# Mean nearest-neighbour distance and work function of films with (0001) faces

The mean nearest-neighbour distance and work function of 15 films with (0001) faces, calculated at the PBE level with GPAW 26.7.0, are listed in the table.

<table>
<tr><th>crystal</th><th>crystal structure</th><th>film</th><th>mean nearest-neighbour distance (Å)</th><th>work function (eV)</th></tr>
<tr><td>Pd(0001)</td><td>hcp</td><td>6.8 Å</td><td>2.77</td><td>5.3</td></tr>
<tr><td>Rh(0001)</td><td>hcp</td><td>8.8 Å</td><td>2.68</td><td>5.2</td></tr>
<tr><td>NbAlC2(0001)</td><td>–</td><td>9 Å, Al at the surface</td><td>2.13</td><td>5.0</td></tr>
<tr><td>ZnPd3(0001)</td><td>P6_3/mmc</td><td>4.5 Å</td><td>2.68</td><td>4.9</td></tr>
<tr><td>Ru(0001)</td><td>hcp</td><td>10.7 Å</td><td>2.61</td><td>4.9</td></tr>
<tr><td>Cu(0001)</td><td>hcp</td><td>19.1 Å</td><td>2.57</td><td>4.8</td></tr>
<tr><td>Ag3Au(0001)</td><td>–</td><td>7 Å, Ag at the surface</td><td>2.92</td><td>4.6</td></tr>
<tr><td>Nb3Te4(0001)</td><td>P6_3/m</td><td>7.3 Å</td><td>2.71</td><td>4.4</td></tr>
<tr><td>In3Ag2(0001)</td><td>–</td><td>14 Å, Ag at the surface</td><td>3.02</td><td>4.2</td></tr>
<tr><td>LiZn3(0001)</td><td>P6_3/mmc</td><td>8.7 Å</td><td>2.72</td><td>4.1</td></tr>
<tr><td>SnPb(0001)</td><td>–</td><td>12 Å, Sn at the surface</td><td>3.37</td><td>4.1</td></tr>
<tr><td>In2AgAu(0001)</td><td>–</td><td>7 Å, In at the surface</td><td>2.93</td><td>4.0</td></tr>
<tr><td>Mg3Cd(0001)</td><td>–</td><td>10 Å, Cd at the surface</td><td>3.14</td><td>3.9</td></tr>
<tr><td>Mg6CdPb(0001)</td><td>–</td><td>10 Å, Pb at the surface</td><td>3.12</td><td>3.7</td></tr>
<tr><td>Cs(0001)</td><td>hcp</td><td>17.6 Å</td><td>5.45</td><td>2.1</td></tr>
</table>

The largest mean nearest-neighbour distance is found for Cs(0001) (5.45 Å), the smallest for NbAlC2(0001) (2.13 Å). In most cases, the work function is smaller where the mean nearest-neighbour distance is larger. An exception is provided by Pd(0001) and Cu(0001): Pd(0001) has the larger mean nearest-neighbour distance (2.77 Å against 2.57 Å), yet its work function is larger (5.3 eV against 4.8 eV).